# Crystals of space group I-4m2 that contain oxygen: volume per atom and Poisson's ratio

Below are 10 crystals of space group I-4m2 that contain oxygen. For each one, the table shows the volume per atom and Poisson's ratio that come out of our PET-OMat-S calculations in UPET.

```
crystal    volume per atom (Å³)  Poisson's ratio
Li2NiCuO4                   8.7            0.237
Hf2SiGeO8                  11.4            0.303
Si2BiSbO8                  12.2            0.307
Lu2VAsO8                   12.9            0.315
TaSi2BiO8                  11.8            0.327
LaEuV2O8                   15.2            0.329
Hf2TiSiO8                  11.7            0.336
LaEuVPO8                   14.6            0.340
Zn4CdO5                    13.2            0.366
CdCo4O5                    13.1            0.393
```

CdCo4O5 has the highest Poisson's ratio in the table, 0.393, and Li2NiCuO4 has the lowest, 0.237. Volume per atom and Poisson's ratio tend to move together here: a larger volume per atom usually comes with a higher Poisson's ratio. Take Lu2VAsO8 and Hf2TiSiO8. The volume per atom of Lu2VAsO8 is larger, 12.9 Å³ against 11.7 Å³, but its Poisson's ratio, 0.315, is lower than that of Hf2TiSiO8, 0.336. With 12.9 Å³ for Lu2VAsO8 and 13.1 Å³ for CdCo4O5, the volume per atom barely differs, yet we get 0.315 and 0.393 for the Poisson's ratio.